For 12 crystals that contain gallium the formation energy and volume per atom were computed with PBEsol, using VASP, and the results are listed below. The average atomic mass is just a consequence of the composition, so it is not an output of the calculations.

```json
[
  {"crystal": "GaIn2Sb2As (Pmn2_1)", "mean atomic mass (u)": 102.97, "formation energy (eV/atom)": -0.117, "volume per atom (Å³)": 30.4},
  {"crystal": "HfGa2MoO8 (Cm)", "mean atomic mass (u)": 45.16, "formation energy (eV/atom)": -2.327, "volume per atom (Å³)": 12.6},
  {"crystal": "VGaFe2 (Heusler)", "mean atomic mass (u)": 58.09, "formation energy (eV/atom)": -0.379, "volume per atom (Å³)": 11.2},
  {"crystal": "AlGaInSbAs2 (C2)", "mean atomic mass (u)": 80.52, "formation energy (eV/atom)": -0.219, "volume per atom (Å³)": 26.4},
  {"crystal": "Al3Ga3Sb4As2 (Pmm2)", "mean atomic mass (u)": 77.25, "formation energy (eV/atom)": -0.169, "volume per atom (Å³)": 26.8},
  {"crystal": "Ta3BeGa (Cmmm)", "mean atomic mass (u)": 124.32, "formation energy (eV/atom)": -0.259, "volume per atom (Å³)": 15.0},
  {"crystal": "GaB4As5 (Cm)", "mean atomic mass (u)": 48.76, "formation energy (eV/atom)": 0.014, "volume per atom (Å³)": 15.2},
  {"crystal": "AlGa3As2P2 (P-4m2)", "mean atomic mass (u)": 55.99, "formation energy (eV/atom)": -0.394, "volume per atom (Å³)": 21.5},
  {"crystal": "Zr3Ga2 (P4/mbm)", "mean atomic mass (u)": 82.62, "formation energy (eV/atom)": -0.589, "volume per atom (Å³)": 19.4},
  {"crystal": "Ga5Sb4As (I-4)", "mean atomic mass (u)": 91.06, "formation energy (eV/atom)": -0.152, "volume per atom (Å³)": 27.3},
  {"crystal": "Ga4SnO8 (C2/m)", "mean atomic mass (u)": 40.43, "formation energy (eV/atom)": -1.917, "volume per atom (Å³)": 11.6},
  {"crystal": "GaAlAs2 (P2/m)", "mean atomic mass (u)": 61.64, "formation energy (eV/atom)": -0.170, "volume per atom (Å³)": 23.4}
]
```

In most cases, a crystal whose volume per atom is larger also has a formation energy that is higher. AlGaInSbAs2 and GaB4As5 are a case where the trend breaks. Although AlGaInSbAs2 has the larger volume per atom, at 26.4 Å³ versus 15.2 Å³, its formation energy is lower, at -0.219 eV/atom versus 0.014 eV/atom. VGaFe2 and HfGa2MoO8 break the pattern as well. Although HfGa2MoO8 has the larger volume per atom (12.6 Å³, compared with 11.2 Å³ for VGaFe2), its formation energy of -2.327 eV/atom is lower than the -0.379 eV/atom of VGaFe2.